### Calculated maximum atomic spin moment and gap between filled and empty levels for cobalt-doped crystals

This table lists the maximum atomic spin moment and gap between filled and empty levels of 10 cobalt-doped crystals. We calculate all values with HSE06 in VASP. Before these calculations, we relax all crystal structures with r2SCAN.

| crystal | crystal structure | defect | max. spin moment of an atom (μB) | gap between filled and empty levels (eV) |
|---|---|---|---|---|
| CdGeP2 | I-42d | Co-doped, cell of 32 atoms | 1.59 | 0.000 |
| AlCuTeS | I2_12_12_1 | Co-doped, cell of 32 atoms | 2.42 | 0.000 |
| CuBiSeO | P4/nmm | Co-doped, cell of 32 atoms | 1.92 | 0.508 |
| GaInTe2 | I4/mcm | Co-doped, cell of 32 atoms | 1.99 | 0.525 |
| InN | wurtzite | Co-doped, cell of 36 atoms | 2.94 | 0.747 |
| GaN | zinc blende | Co-doped, cell of 32 atoms | 2.92 | 1.117 |
| Bi2SeO2 | I4/mmm | Co-doped, cell of 25 atoms | 1.90 | 1.173 |
| Cu2ZnSnS4 | I-4 | Co-doped, cell of 32 atoms | 2.50 | 1.345 |
| GeO2 | rutile | Co-doped, cell of 24 atoms | 0.97 | 1.736 |
| BaCu2O2 | I4_1/amd | Co-doped, cell of 30 atoms | 2.00 | 1.802 |

In these data, the maximum atomic spin moment does not follow the gap between filled and empty levels in any clear way. For the 4 crystals that contain oxygen, the maximum atomic spin moment averages 1.70 μB, compared with 2.39 μB for the rest. The table's largest maximum atomic spin moment belongs to Co-doped InN (2.94 μB), its smallest to Co-doped GeO2 (0.97 μB).